**Crystals of four elements: volume per atom, density, formation energy and effective electron mass**

For 10 crystals of four elements we computed the volume per atom, density, formation energy and effective electron mass at the r2SCAN level in VASP 6.6.1. The results are given in the following table.

| crystal | volume per atom (Å³) | density (g/cm³) | formation energy (eV/atom) | electron mass (mₑ) |
|---|---|---|---|---|
| K4ZnHgCl8 (Pm) | 29.9 | 2.80 | -1.7408 | 0.89 |
| Mg2AlAgS4 (Ama2) | 21.9 | 2.95 | -1.2577 | 0.26 |
| KAlSnO4 (P31c) | 17.4 | 3.40 | -2.3133 | 0.48 |
| SrGeTeS6 (P312) | 25.0 | 3.55 | -0.4663 | 0.29 |
| CsRb2ScF6 (I4/m) | 20.5 | 3.75 | -3.5327 | 0.52 |
| MgCdS2O8 (Amm2) | 11.8 | 3.87 | -1.8289 | 0.49 |
| Mg2PbS3O12 (P6_3/m) | 12.8 | 3.92 | -1.9909 | 1.60 |
| MgCdSn2O4 (Pm) | 16.7 | 5.46 | -1.6198 | 0.44 |
| Ba2SrTi3O9 (Pmm2) | 12.6 | 5.71 | -3.4663 | 0.65 |
| BaZr2PbO6 (Cm) | 14.8 | 6.99 | -3.1986 | 0.67 |

There is a tendency for a larger volume per atom to come with a lower density, with some exceptions. For BaZr2PbO6 against MgCdS2O8 it works the other way: the larger volume per atom belongs to BaZr2PbO6 (14.8 Å³ against 11.8 Å³), but the density of BaZr2PbO6 is higher (6.99 g/cm³ against 3.87 g/cm³).

Why is BaZr2PbO6 denser than MgCdS2O8 when it has more volume per atom? Its atoms are heavier on average (62.30 u against 27.40 u), and that is enough to outweigh the extra volume. The largest volume per atom in the table belongs to K4ZnHgCl8 (29.9 Å³), and the smallest to MgCdS2O8 (11.8 Å³).

One limit to keep in mind: calculations of this kind do not show whether a crystal can be made, and some of these exist only on paper.